All values below are calculated results, not measurements: formation energy and mean nearest-neighbour distance of 9 crystals of space group Cm, obtained with PBEsol using the unnamed code.

| crystal | formation energy (eV/atom) | mean nearest-neighbour distance (Å) |
|---|---|---|
| HfTiV2O8 | -2.821 | 1.845 |
| Zn3SeS2 | -0.769 | 2.336 |
| Si3Ge2 | 0.011 | 2.372 |
| Zn2CdHg3Te3S3 | -0.322 | 2.481 |
| VW4Si7Ge3 | -0.335 | 2.576 |
| Ga6Sb5As | -0.129 | 2.580 |
| Cd3Hg3Te3SeS2 | -0.283 | 2.615 |
| Ag2Bi2Te3S3 | -0.013 | 2.638 |
| Zn2HgSn | 0.096 | 2.696 |

As a rule, mean nearest-neighbour distance and formation energy go up together here: a larger mean nearest-neighbour distance mostly comes with a higher formation energy. Compare Cd3Hg3Te3SeS2 with Si3Ge2: mean nearest-neighbour distance 2.615 Å against 2.372 Å, so Cd3Hg3Te3SeS2 has the larger mean nearest-neighbour distance. Its formation energy, -0.283 eV/atom, is still lower than the 0.011 eV/atom of Si3Ge2. Of all entries, Zn2HgSn has the largest mean nearest-neighbour distance, at 2.696 Å. HfTiV2O8 has the smallest, at 1.845 Å.